### Table of bulk modulus and Debye temperature for crystals that contain oxygen

The bulk modulus and Debye temperature given here for 18 crystals that contain oxygen are results of PET-MAD-S 1.6 calculations run in UPET 0.3.1.

| crystal | structure | bulk modulus (GPa) | elastic Debye temperature (K) |
|---|---|---|---|
| BaW2PbO8 | I-4 | 67.75 | 197.7 |
| NaInW2O8 | I-4 | 98.22 | 254.6 |
| BaW2O6 | C2/m | 104.59 | 322.4 |
| CaWO4 | I4_1/amd | 79.71 | 323.8 |
| InSbS2O2 | Cmmm | 88.51 | 355.0 |
| BiO2 | fluorite | 110.97 | 374.1 |
| InWO4 | Cmmm | 230.37 | 469.1 |
| LiInW2O6 | Fm-3m | 219.46 | 510.4 |
| ReMoO6 | P4mm | 165.32 | 535.3 |
| BaZrO3 | cubic perovskite | 152.53 | 537.1 |
| NbMoO4 | Pmn2_1 | 223.42 | 569.0 |
| W3MoO12 | P4/mmm | 218.38 | 593.0 |
| WGeO4 | Cmmm | 264.85 | 617.9 |
| K2TaSbO6 | P4/mmm | 176.84 | 638.0 |
| Sr2VGaO6 | P4/mmm | 171.33 | 640.1 |
| Mg3CdO4 | Pm-3m | 154.36 | 661.2 |
| TiSO4 | Cmmm | 172.26 | 702.2 |
| SiO2 | P4_2/mnm | 288.94 | 1192.7 |

A higher Debye temperature mostly goes with a higher bulk modulus in this table. An exception appears when Mg3CdO4 is compared with InWO4. With a Debye temperature of 661.2 K against 469.1 K, Mg3CdO4 has the higher Debye temperature, while its bulk modulus (154.36 GPa) is lower than that of InWO4 (230.37 GPa). Another exception concerns Sr2VGaO6 and LiInW2O6. The Debye temperature of Sr2VGaO6 is higher (640.1 K against 510.4 K), but its bulk modulus is lower (171.33 GPa against 219.46 GPa for LiInW2O6).